I calculated gap between filled and empty levels and maximum atomic spin moment for 10 point defects in crystals that contain chlorine with PBE, using GPAW 26.7.0. The results are collected in the table below.

| crystal | crystal structure | defect | gap between filled and empty levels (eV) | max. spin moment of an atom (μB) |
|---|---|---|---|---|
| RbVCl3 | P6_3/mmc | 5.56% S | 0.202 | 2.454 |
| MgZnCl4 | – | 25% Cu, sheet | 0.550 | 0.524 |
| Rb3BrCl2 | P-6m2 | Se-doped, cell of 24 atoms | 0.000 | 0.352 |
| LiCl | wurtzite | Te-doped, cell of 48 atoms | 0.000 | 0.338 |
| CaHCl | P6_3/mmc | Te-doped, cell of 24 atoms | 0.000 | 0.249 |
| Na6BrCl5 | Cmmm | Cd-doped, cell of 24 atoms | 0.000 | 0.240 |
| Cs3RbCl4 | Cmmm | Cl interstitial, cell of 33 atoms | 0.653 | 0.230 |
| Rb2TeCl6 | Fm-3m | Cl interstitial, cell of 37 atoms | 0.797 | 0.226 |
| ZnGeCl6 | – | Zn vacancy, sheet, cell of 31 atoms | 0.067 | 0.114 |
| Cs2PbCl6 | Fm-3m | Ga-doped, cell of 36 atoms | 0.000 | 0.067 |

I see no clear relation between the gap between filled and empty levels and the maximum atomic spin moment in this table. For the 4 crystals that contain rubidium, the gap between filled and empty levels averages 0.413 eV. For all other crystals in the table it averages 0.103 eV.